# A table of net spin moment per atom and band gap for crystals with the spinel structure that contain oxygen

What follows is a table of 6 crystals with the spinel structure that contain oxygen together with their net spin moment per atom and band gap. The values are not measured but calculated, using PBEsol as implemented in GPAW. All structures had first been relaxed with PBE, and the present calculations were carried out on these relaxed structures.

```
crystal  net moment per atom (μB)  band gap (eV)
LiV2O4                       0.39          0.000
Cr2CoO4                      0.84          0.181
MnFe2O4                      1.64          0.000
Ga2CoO4                      0.00          0.449
Fe2CoO4                      0.71          0.000
Al2CoO4                      0.00          0.842
```

Comparing the band gap with the net spin moment per atom, one finds that a larger band gap goes with a smaller net spin moment per atom in most of the table. A departure from this tendency is seen for Cr2CoO4 and LiV2O4. Of the two, Cr2CoO4 has the larger band gap, 0.181 eV compared with 0.000 eV, whereas its net spin moment per atom, 0.84 μB, is larger than the 0.39 μB of LiV2O4.

It is well established that PBEsol tends to give band gaps smaller than those found by measurement.